# Band gap and electron affinity of single layers

The data set covers 6 single layers. For each of them it gives the band gap and electron affinity, calculated with PBE+SOC using SIESTA 5.4.2. All structures were first relaxed with PBEsol, and these relaxed structures were used here.

\begin{tabular}{lrr}
\hline
crystal & band gap (eV) & electron affinity (eV) \\
\hline
CdPO3 & 1.7 & 6.0 \\
CdAsO3 & 1.2 & 6.1 \\
CdGeCl6 & 2.7 & 4.7 \\
HgGeCl6 & 2.6 & 4.7 \\
ZnGeCl6 & 2.7 & 4.8 \\
ZrS2 & 1.0 & 5.3 \\
\hline
\end{tabular}

For the crystals that contain germanium, 3 in number, the mean electron affinity is 4.7 eV. The rest come to 5.8 eV. Across the table, a smaller electron affinity is mostly found in crystals whose band gap is larger. Against this tendency, ZnGeCl6 has a larger band gap than HgGeCl6 (2.7 eV against 2.6 eV) but a larger electron affinity (4.8 eV against 4.7 eV).